Calculated Fermi velocity, mean nearest-neighbour distance and density of crystals of space group Fmmm

Below are the Fermi velocity, mean nearest-neighbour distance and density of 6 crystals of space group Fmmm. All values come from calculations with rev-vdW-DF2 in VASP.

```
crystal  mean Fermi velocity (×10⁵ m/s)  mean nearest-neighbour distance (Å)  density (g/cm³)
AuN2                              3.782                                1.983            8.099
AuS2                              2.970                                2.351            6.603
AuO2                              2.375                                1.971            7.668
CuO2                              2.332                                1.815            4.187
CoO2                              2.200                                1.788            4.049
NiO2                              1.921                                1.779            3.995
```

In general, a higher Fermi velocity goes with a higher density in this table. An exception is AuS2 against AuO2: AuS2 has the higher Fermi velocity of the two (2.970 ×10⁵ m/s against 2.375 ×10⁵ m/s), yet its density of 6.603 g/cm³ is lower than that of AuO2 (7.668 g/cm³).